## The distance to the site's neighbours and maximum atomic spin moment of point defects in crystals that contain gallium

Below are calculated values of the distance to the site's neighbours and maximum atomic spin moment for 6 point defects in crystals that contain gallium. The method is PBE, and the program is VASP.

| crystal | crystal structure | defect | mean distance to neighbours (Å) | max. spin moment of an atom (μB) |
|---|---|---|---|---|
| Al3GaO6 | R3 | Ge-doped, cell of 40 atoms | 2.1027 | 0.33 |
| Al5GaN6 | Cm | C-doped, cell of 36 atoms | 1.9743 | 0.27 |
| AlGaO3 | R32 | Pb-doped, cell of 40 atoms | 2.2879 | 0.24 |
| GaAlN2 | P-4m2 | 6.25% Si | 2.2766 | 0.20 |
| AlGaIn2N4 | I-4 | Cd-doped, cell of 32 atoms | 2.2250 | 0.13 |
| V3Ga | Pm-3n | 12.5% Hg | 2.7734 | 0.00 |

Crystals with a larger distance to the site's neighbours mostly have a smaller maximum atomic spin moment. There are exceptions. Compare Pb-doped AlGaO3 with Cd-doped AlGaIn2N4. The distance to the site's neighbours is larger for Pb-doped AlGaO3 (2.2879 Å) than for Cd-doped AlGaIn2N4 (2.2250 Å). Still, the maximum atomic spin moment of Pb-doped AlGaO3 is larger, at 0.24 μB against 0.13 μB. Of all crystals in the table, V3Ga with 12.5% Hg has the largest distance to the site's neighbours, at 2.7734 Å. The smallest distance to the site's neighbours belongs to C-doped Al5GaN6, at 1.9743 Å. Among the crystals, 3 contain nitrogen. Their mean distance to the site's neighbours is 2.1586 Å, against 2.3880 Å for the rest.